## Calculated mean nearest-neighbour distance and formation energy of crystals of space group P-6m2 that contain nitrogen

The mean nearest-neighbour distance and formation energy shown below were computed for 8 crystals of space group P-6m2 that contain nitrogen using PET-OMAD-S in UPET 0.3.1.

```
crystal    mean nearest-neighbour distance (Å)  formation energy (eV/atom)
TaNb2N3                                   2.21                     −1.3543
Ba6NaLiN2                                 2.97                     −0.3073
AlGaSbN                                   2.47                      0.7287
HfNbCN                                    2.15                     −0.9990
Ta2Nb2CN3                                 2.20                     −0.9834
Ta3MoN4                                   2.20                     −1.1757
NbW2CN2                                   2.18                     −0.6978
CuAgN                                     1.97                      0.5721
```

In terms of mean nearest-neighbour distance, the table spans from CuAgN, at 1.97 Å, up to Ba6NaLiN2, at 2.97 Å. There is no evident connection here between the formation energy and the mean nearest-neighbour distance.